I computed the Young's modulus, transverse speed of sound and lattice parameter a of 8 crystals of space group P-4m2 that contain nickel at the PET-OMat-S level with UPET 0.3.1, and the table below summarizes the values.

```
crystal     Young's modulus (GPa)  transverse speed of sound (km/s)  a (Å)
FeNi3Pt4                    217.5                               2.3  3.733
FeNi3CuPt3                  201.2                               2.3  3.712
Ti2FeNiSn2                  103.1                               2.3  4.228
HfCoNi                      189.3                               2.4  4.863
MnFeNi3Ir3                  270.5                               2.8  3.676
Co2Ni3Cu3                   192.8                               2.8  3.553
Al2Ni3Cu3                   165.1                               2.9  3.695
FeCo4Ni3                    237.3                               3.2  3.550
```

HfCoNi has the largest lattice parameter a in the table, at 4.863 Å, while the smallest lattice parameter a, 3.550 Å, belongs to FeCo4Ni3. The transverse speed of sound and the lattice parameter a mostly move in opposite directions in this table: a higher transverse speed of sound usually goes with a smaller lattice parameter a. For HfCoNi and FeNi3Pt4, the trend is reversed: HfCoNi has the higher transverse speed of sound of the two (2.4 km/s and 2.3 km/s), but the lattice parameter a of HfCoNi (4.863 Å) is larger than that of FeNi3Pt4 (3.733 Å).